Calculated surface energy and electron affinity for films with (11-20) faces that contain arsenic

We calculated the surface energy and electron affinity of 13 films with (11-20) faces that contain arsenic with PBE in GPAW. The table gives the values.

| crystal | crystal structure | film | surface energy (J/m²) | electron affinity (eV) |
|---|---|---|---|---|
| ZnPtAs2(11-20) | R3m | 4.1 Å | 0.26 | 4.3 |
| Al2BAs3(11-20) | P3m1 | 3.8 Å | 0.41 | 3.9 |
| In2AsP(11-20) | R3m | 4.3 Å | 0.41 | 3.6 |
| Al3Ga2SbAs4(11-20) | R3m | 4.1 Å | 0.46 | 3.7 |
| AlGa2AsP2(11-20) | P3m1 | 5.9 Å | 0.77 | 4.9 |
| Ga2InAs3(11-20) | P3m1 | 4.2 Å | 0.39 | 3.7 |
| AlBAs2(11-20) | R3m | 7.4 Å | 0.53 | 4.4 |
| In2SbAs(11-20) | P3m1 | 9.0 Å | 0.30 | 4.0 |
| BeGeAsP(11-20) | R3m | 9.5 Å | 0.76 | 4.9 |
| AlIn2AsP2(11-20) | P3m1 | 6.2 Å | 0.60 | 4.6 |
| Al2AsP(11-20) | R3m | 17.9 Å | 0.78 | 4.4 |
| NiSnAs2(11-20) | R3m | 6.0 Å | 0.49 | 4.5 |
| AlIn2As3(11-20) | P3m1 | 4.3 Å | 0.40 | 3.6 |

On the whole, the surface energy was higher where the electron affinity was larger, although the tendency was not strict. Comparing ZnPtAs2(11-20) with In2AsP(11-20) went against the tendency: the electron affinity of ZnPtAs2(11-20) was larger (4.3 eV against 3.6 eV), yet its surface energy was lower (0.26 J/m² against 0.41 J/m²). Of the crystals in the table, Al2AsP(11-20) had the highest surface energy, at 0.78 J/m², and ZnPtAs2(11-20) the lowest surface energy, at 0.26 J/m².